## Table of lattice parameter c, mean nearest-neighbour distance and formation energy for crystals of space group C2/m that contain cobalt

Here we look at 6 crystals of space group C2/m that contain cobalt. The table shows their lattice parameter c, mean nearest-neighbour distance and formation energy. We calculated these values with r2SCAN+rVV10, using the unnamed plane-wave code.

| crystal | c (Å) | mean nearest-neighbour distance (Å) | formation energy (eV/atom) |
|---|---|---|---|
| Na2GaCoO4 | 5.0560 | 2.04 | -1.86 |
| LiGaCo2O4 | 5.0288 | 1.92 | -1.29 |
| Co3RuSi8 | 6.6524 | 2.30 | -0.38 |
| CoRu5Sn6 | 5.4035 | 2.65 | -0.05 |
| Co2As2O7 | 4.7474 | 1.76 | -1.31 |
| TaCo5 | 5.0864 | 2.44 | 0.00 |

Now compare the mean nearest-neighbour distance with the lattice parameter c. Crystals with a larger mean nearest-neighbour distance mostly have a larger lattice parameter c as well. This is a tendency, not a strict rule. Not every crystal follows this trend. Compare CoRu5Sn6 with Co3RuSi8. CoRu5Sn6 has the larger mean nearest-neighbour distance of the two, 2.65 Å against 2.30 Å. Yet its lattice parameter c is smaller, 5.4035 Å against 6.6524 Å.

The lattice parameter c is largest for Co3RuSi8. Its value is 6.6524 Å. The lattice parameter c is smallest for Co2As2O7. Its value is 4.7474 Å. Some crystals contain oxygen. There are 3 of them. On average, their lattice parameter c is 4.9441 Å. For the others, the average is 5.7141 Å.